The following table gives the defect formation energy, maximum shift of a host atom and outward shift of the neighbours of 13 point defects in crystals that contain tin. The values are results of r2SCAN+D3(BJ) calculations carried out in the unnamed code.

| crystal | crystal structure | defect | defect formation energy (eV) | max. shift of a host atom (Å) | mean outward shift of neighbours (Å) |
|---|---|---|---|---|---|
| PtSnSe2S2 | P3m1 | Sn-on-Se antisite (next to 3 Pt), cell of 24 atoms | 1.152 | 0.17 | −0.02 |
| Pt3SnSe6S2 | P3m1 | Pt vacancy (site 1 of 3), cell of 35 atoms | 4.208 | 0.35 | 0.15 |
| HfNb2SnS8 | P3m1 | S vacancy (site 2 of 8), cell of 47 atoms | 4.366 | 0.03 | 0.00 |
| Si3SnC4 | P-43m | Sn-on-Si antisite, cell of 64 atoms | 2.366 | 0.21 | 0.21 |
| TiSnSeS3 | P3m1 | Ti-on-Sn antisite (next to 6 S), cell of 36 atoms | −2.400 | 0.13 | −0.09 |
| Hf2SnSe3S3 | P3m1 | Se-on-S antisite (site 1 of 3), cell of 63 atoms | 0.507 | 0.03 | 0.03 |
| In2SnTe | I-42d | In-on-Sn antisite, cell of 32 atoms | 0.671 | 0.05 | −0.01 |
| MgSnO2 | Pm | Mg vacancy (site 1 of 3), cell of 23 atoms | 5.402 | 1.06 | 0.33 |
| Hf3Sn3Te4Se2S6 | P3 | Hf vacancy, cell of 35 atoms | 5.411 | 1.52 | 0.08 |
| Ge2Sn3 | R-3m | Sn vacancy (next to 4 Sn), cell of 29 atoms | 1.493 | 0.61 | −0.52 |
| Si3SnO8 | Immm | O vacancy (site 2 of 3), cell of 47 atoms | 6.929 | 0.30 | 0.08 |
| HfSn3S8 | Cm | S vacancy (site 8 of 8), cell of 23 atoms | 2.101 | 0.59 | 0.03 |
| Hf2TaSnS8 | P3m1 | Sn-on-Hf antisite (site 1 of 2), cell of 48 atoms | 4.418 | 0.03 | 0.03 |

The largest outward shift of the neighbours belongs to the Mg vacancy in MgSnO2 (0.33 Å) and the smallest to the Sn vacancy in Ge2Sn3 (−0.52 Å). On the whole, the defect formation energy is higher where the outward shift of the neighbours is larger. The tendency fails for the Sn-on-Si antisite in Si3SnC4 relative to the Sn-on-Hf antisite in Hf2TaSnS8: the outward shift of the neighbours is larger for the Sn-on-Si antisite in Si3SnC4 (0.21 Å, as against 0.03 Å), whereas the defect formation energy is lower (2.366 eV, as against 4.418 eV).

The defects are treated as neutral, and the pure elements serve as the reference for the atoms exchanged.